Below you will find 6 films that contain boron, together with their ionisation energy and minimum direct gap. These numbers were calculated using GPAW and PBE.

| crystal | crystal structure | film | ionisation energy (eV) | minimum direct gap (eV) |
|---|---|---|---|---|
| Rb3B3H8Cl4(001) | – | 10 Å, Cl at the surface | 3.81 | 1.313 |
| Al5B5Sb2N8(11-20) | – | 7 Å, Sb at the surface | 4.94 | 1.386 |
| GaBAs2(11-20) | R3m | 3.7 Å | 5.46 | 1.396 |
| AlB2N3(010) | Cm | 7.9 Å | 5.07 | 2.366 |
| Rb3B3H8F4(001) | – | 10 Å, F at the surface | 6.30 | 5.344 |
| RbBH4(001) | F-43m | 10.4 Å | 6.54 | 5.610 |

Of the crystals in the table, RbBH4(001) has the highest ionisation energy, at 6.54 eV, and Rb3B3H8Cl4(001) has the lowest, at 3.81 eV. The minimum direct gap and the ionisation energy tend to rise together in this table, although not without exception. Not every pair follows this. The ionisation energy of AlB2N3(010) (5.07 eV) is lower than that of GaBAs2(11-20) (5.46 eV), even though AlB2N3(010) has a larger minimum direct gap, 2.366 eV against 1.396 eV.